Mean nearest-neighbour distance, effective electron mass, minimum direct gap and effective hole mass in crystals that contain selenium, computed values

This table holds the mean nearest-neighbour distance, effective electron mass, minimum direct gap and effective hole mass of 8 crystals that contain selenium. The numbers come from HSE06+D3 calculations run in VASP.

```
crystal           mean nearest-neighbour distance (Å)  electron mass (mₑ)  minimum direct gap (eV)  hole mass (mₑ)
GaSe (P-6m2)                                     2.45               0.151                    1.909             0.4
In2TeSe (P-3m1)                                  2.74               0.121                    0.968             0.2
H4SeC7 (Pbca)                                    1.23               2.660                    3.433             1.7
InBiSe3 (R3m)                                    2.78               0.177                    1.379             0.6
MoSe2 (R3m)                                      2.51               0.537                    2.038             0.9
HgSe (Pnma)                                      2.48               0.417                    2.330             0.6
GaSe (R3m)                                       2.45               0.149                    1.893             0.3
H4SeCN2 (Pmc2_1)                                 1.16               1.765                    4.034             1.1
```

Compare the mean nearest-neighbour distance and minimum direct gap columns. Mostly, where the mean nearest-neighbour distance is larger, the minimum direct gap is smaller. The trend is not strict. For MoSe2 the mean nearest-neighbour distance is 2.51 Å, for GaSe (R3m) it is 2.45 Å. So MoSe2 has the larger mean nearest-neighbour distance. But the minimum direct gap of MoSe2 (2.038 eV) is larger than that of GaSe (R3m) (1.893 eV). The mean nearest-neighbour distance spans from 1.16 Å for H4SeCN2 to 2.78 Å for InBiSe3.